Computed density of states near the Fermi level and change in volume per atom for a set of point defects in crystals that contain titanium

Using the unnamed code with PBEsol, I calculated the density of states near the Fermi level and change in volume per atom of 12 point defects in crystals that contain titanium, and these are the values.

| crystal | crystal structure | defect | DOS within 0.4 eV of the Fermi level (states/eV per atom) | change in volume (%) |
|---|---|---|---|---|
| Ti7C3N4 | R3m | 25% S | 0.37 | 7.622 |
| HfTi7N4 | Amm2 | P-doped, cell of 24 atoms | 0.51 | 4.863 |
| Ti2AlN | P6_3/mmc | Se-doped, cell of 32 atoms | 0.47 | 4.481 |
| HfTiN2 | C2 | 16.7% Bi | 0.41 | 3.647 |
| Ti2GaC | P6_3/mmc | 12.5% Si | 0.43 | 3.412 |
| TiSiGe | Fdd2 | 8.33% Zr | 0.36 | 1.394 |
| TiTaAl4 | Amm2 | Cd-doped, cell of 36 atoms | 0.43 | 0.808 |
| TiW | Cmmm | Sc-doped, cell of 32 atoms | 1.23 | 0.757 |
| TiPd3 | P6_3/mmc | Au-doped, cell of 48 atoms | 0.54 | 0.396 |
| TiAl3 | Cu3Au type | Nb-doped, cell of 32 atoms | 0.56 | 0.187 |
| Ti2ZnPd | P4/mmm | Co-doped, −1% biaxial strain in the (001) plane, cell of 32 atoms | 1.05 | −0.697 |
| ZrTiH2 | Pmmm | W-doped, cell of 32 atoms | 0.58 | −0.852 |

Crystals with a larger change in volume per atom mostly have a lower density of states near the Fermi level. An exception to this tendency: P-doped HfTi7N4 has a change in volume per atom of 4.863 %, above the 1.394 % of TiSiGe with 8.33% Zr, but its density of states near the Fermi level (0.51 states/eV per atom) is higher than that of TiSiGe with 8.33% Zr (0.36 states/eV per atom). Split by whether they contain nitrogen, the crystals give mean changes in volume per atom of 5.153 % (the 4 that do) and 0.676 % (the rest).